# Computed electron affinity and surface energy of films with (001) faces

Calculated electron affinity and surface energy of 8 films with (001) faces are collected in the table. All values were obtained with PBEsol in Quantum ESPRESSO.

```
crystal       crystal structure    film  electron affinity (eV)  surface energy (J/m²)
KFeCl3(001)                Pnma  14.2 Å                   4.029                   0.25
CaCl2(001)                 Pnnm  10.3 Å                   1.710                   0.43
TeO2(001)              P4_32_12   9.3 Å                   2.849                   0.67
CaO(001)              rock salt   9.6 Å                   1.091                   0.73
MnWO4(001)                 P2/c   7.5 Å                   4.508                   1.19
TiGe2O6(001)                 C2   5.8 Å                   4.924                   1.44
Mg2ZnO3(001)               Immm   9.0 Å                   2.995                   2.16
Sc2AlN3(001)               Immm   9.2 Å                   2.494                   2.78
```

The largest electron affinity in the set belongs to TiGe2O6(001), at 4.924 eV, while CaO(001) has the smallest electron affinity, at 1.091 eV. The surface energy and the electron affinity show no clear relation in this set.